# Computed band gap, density and formation energy in crystals that contain strontium

The following table gives the band gap, density and formation energy of 9 crystals that contain strontium. Every value in it was calculated with r2SCAN in GPAW 26.7.0.

```
crystal	structure	band gap (eV)	density (g/cm³)	formation energy (eV/atom)
SrCd2Si2	P-3m1	0.000	4.84	-0.04
BaSrTi2O6	P4/mmm	2.214	5.57	-3.40
SrS	rock salt	2.949	3.60	-2.48
Sr4MgCdSi4O14	P-4	4.527	3.95	-3.04
SrMnAuAs2	I-4m2	0.000	7.33	-0.70
BaSrTi2Te6	P-6m2	0.000	5.64	-1.18
SrAl2P2	P6_3/mmc	0.422	2.96	-0.87
SrGe2	CdI2 type	0.000	5.08	-0.56
SrTiAl2O6	R32	2.179	4.67	-3.04
```

Of the crystals in the table, 3 contain oxygen. Their mean band gap is 2.973 eV, against 0.562 eV for the remaining ones. If I compare two crystals from the table, the one with the higher formation energy more often than not has the smaller band gap. Compare SrS and SrTiAl2O6. The formation energy is -2.48 eV/atom for SrS and -3.04 eV/atom for SrTiAl2O6, the band gap 2.949 eV and 2.179 eV. Here the crystal with the higher formation energy has the larger band gap, contrary to the trend.